Calculations with PET-OMAD-S in UPET supply the Poisson's ratio, elastic constant C11 and maximum zone-centre phonon frequency without LO shift of the 12 crystals of two elements gathered in the following table.

```
crystal	Poisson's ratio	C11 (GPa)	max. phonon at Γ, no LO shift (cm⁻¹)
ScB2 (P6/mmm)	0.1199	472.1	767
InAg (P6/mmm)	0.3496	107.1	183
Mg3Bi2 (P-3m1)	0.3163	63.5	223
ScAu2 (I4/mmm)	0.3241	155.2	222
VN (rock salt)	0.2941	627.3	403
NbMo3 (R-3m)	0.3447	337.9	259
Ga3Pt2 (P-3m1)	0.3554	187.1	215
Ca2As (I4/mmm)	0.1950	75.8	239
CoSi2 (fluorite)	0.3116	278.4	339
VAl3 (I4/mmm)	0.1876	217.0	380
Cu2As (P4/nmm)	0.3871	154.2	234
WS3 (P4/nmm)	0.2790	87.3	539
```

Between InAg and ScB2 lies the full spread in maximum zone-centre phonon frequency without LO shift, from 183 cm⁻¹ to 767 cm⁻¹. Where the maximum zone-centre phonon frequency without LO shift is higher, the Poisson's ratio is usually lower. One exception is VN: its maximum zone-centre phonon frequency without LO shift is higher than that of Ca2As (403 cm⁻¹ against 239 cm⁻¹), yet its Poisson's ratio, 0.2941, is higher than that of Ca2As, 0.1950.